Calculated effective electron mass and mean nearest-neighbour distance for crystals that contain scandium

Collected here are 18 crystals that contain scandium together with their effective electron mass and mean nearest-neighbour distance, as calculated in the unnamed plane-wave code with HSE06.

| crystal | electron mass (mₑ) | mean nearest-neighbour distance (Å) |
|---|---|---|
| ScInS2 (P6_3/mmc) | 0.402 | 2.7314 |
| Sc3AgAs2Se2 (P-4m2) | 1.196 | 2.6126 |
| ScAgSe2 (I-42d) | 0.933 | 2.6005 |
| ScCuSe2 (I-42d) | 0.933 | 2.4976 |
| ScZnCuSe3 (Cm) | 0.332 | 2.4717 |
| Sc4GaN5 (R-3m) | 0.338 | 2.2102 |
| ScSiO (R-3m) | 0.780 | 2.1852 |
| YScO3 (Pmn2_1) | 0.680 | 2.1662 |
| Sr2ScBiO6 (R-3) | 0.608 | 2.1652 |
| Ca2ScBiO6 (R-3) | 0.732 | 2.1248 |
| GdY3Sc4O12 (Pm) | 1.905 | 2.1157 |
| Sc2Al2InN5 (C2/m) | 0.525 | 2.0920 |
| ScAgO2 (R-3m) | 0.596 | 2.0854 |
| ScAuO2 (R-3m) | 0.371 | 2.0582 |
| ScSbO3 (R3m) | 0.579 | 2.0013 |
| Sc2TaNbO8 (P2) | 1.993 | 1.9431 |
| Sc2TaN3O (Immm) | 0.249 | 1.9372 |
| LiScO2 (R-3m) | 0.584 | 1.8481 |

The mean nearest-neighbour distance ranges from 1.8481 Å for LiScO2 up to 2.7314 Å for ScInS2. In this table, the mean nearest-neighbour distance and the effective electron mass show no clear relation to each other. Although the mean nearest-neighbour distance of GdY3Sc4O12 (2.1157 Å) is close to that of ScAgO2 (2.0854 Å), their effective electron masses differ clearly: 1.905 mₑ against 0.596 mₑ.